Below are Fermi velocities of 7 crystals of space group P4mm that contain rhodium. The values come from PBEsol calculations run in FLEUR MaX-R8.1. The mass column is derived from the formula alone.

| crystal | mean Fermi velocity (×10⁵ m/s) | mean atomic mass (u) |
|---|---|---|
| Ti2CuRh | 2.564 | 65.5 |
| TiTaAlRh | 2.984 | 89.7 |
| TaAlRhRu | 4.290 | 103.0 |
| Cu2PtRh | 2.899 | 106.3 |
| PtRhMo2 | 4.867 | 122.5 |
| PtRhRu2 | 4.908 | 125.0 |
| PtRhIr2 | 4.953 | 170.6 |

As a rule, the mean atomic mass is higher in crystals whose Fermi velocity is higher. An exception: TiTaAlRh has a higher Fermi velocity than Cu2PtRh (2.984 ×10⁵ m/s, 2.899 ×10⁵ m/s), while its mean atomic mass of 89.7 u is lower than the 106.3 u of Cu2PtRh. The highest Fermi velocity in the table belongs to PtRhIr2 (4.953 ×10⁵ m/s), the lowest to Ti2CuRh (2.564 ×10⁵ m/s). For the 4 crystals that contain platinum, the mean Fermi velocity comes to 4.407 ×10⁵ m/s. The other crystals give 3.279 ×10⁵ m/s. The Fermi velocity of PtRhMo2 and PtRhIr2 is almost equal, 4.867 ×10⁵ m/s and 4.953 ×10⁵ m/s. Their mean atomic mass differs clearly: 122.5 u against 170.6 u.